This brief records the density of states near the Fermi level and lattice parameter c calculated for 10 crystals of space group C2. All values came from PBE calculations run in GPAW 26.7.0.

```
crystal      DOS within 0.2 eV of the Fermi level (states/eV per atom)  c (Å)
HfTaSi2Ge2                                                        0.29  5.121
Si3Ge                                                             0.10  6.751
Ti2Si3Ge                                                          0.37  4.954
ZrTiSi3Ge                                                         0.36  5.094
TiNbSi3Ge                                                         0.27  4.992
Ta2NbSi4Ge2                                                       0.36  6.674
ZrTaSi2Ge2                                                        0.28  5.130
TiMoSi2Ge2                                                        0.46  4.962
TaVSi2Ge2                                                         0.48  4.961
Ta2WSi4Ge2                                                        0.31  6.638
```

Across the table, the density of states near the Fermi level ranged from 0.10 states/eV per atom for Si3Ge to 0.48 states/eV per atom for TaVSi2Ge2. Crystals with a higher density of states near the Fermi level mostly had a smaller lattice parameter c. Against this, Ta2NbSi4Ge2 had a higher density of states near the Fermi level than TiNbSi3Ge (0.36 states/eV per atom and 0.27 states/eV per atom), while its lattice parameter c was larger (6.674 Å and 4.992 Å).